# Table of crystals that contain oxygen: volume per atom, formation energy and band gap

Calculated volume per atom, formation energy and band gap are given for 7 crystals that contain oxygen. The calculations were done with optB88-vdW in SIESTA 5.4.2. The column of mean atomic mass comes from the formula, not from the calculations.

| crystal | structure | mean atomic mass (u) | volume per atom (Å³) | formation energy (eV/atom) | band gap (eV) |
|---|---|---|---|---|---|
| TiPbCO | P3m1 | 70.77 | 16.84 | -0.674 | 0.000 |
| Ni2SBr2O | Pmm2 | 54.21 | 18.35 | -0.727 | 0.000 |
| InCu7O4 | C2/m | 51.97 | 14.65 | -0.516 | 0.626 |
| RhO2 | rutile | 44.97 | 10.69 | -1.085 | 0.000 |
| Ca2ZnCdO4 | P4/mmm | 40.24 | 12.95 | -2.396 | 0.152 |
| LiGaO2 | P4_12_12 | 27.17 | 11.66 | -2.204 | 3.093 |
| TiO2 | P4_2/nmc | 26.62 | 10.04 | -3.339 | 2.424 |

When the crystals are compared, a higher mean atomic mass is usually matched by a smaller band gap. Against this tendency, the band gap of InCu7O4 (0.626 eV) is larger than that of RhO2 (0.000 eV), although InCu7O4 has a higher mean atomic mass (51.97 u against 44.97 u).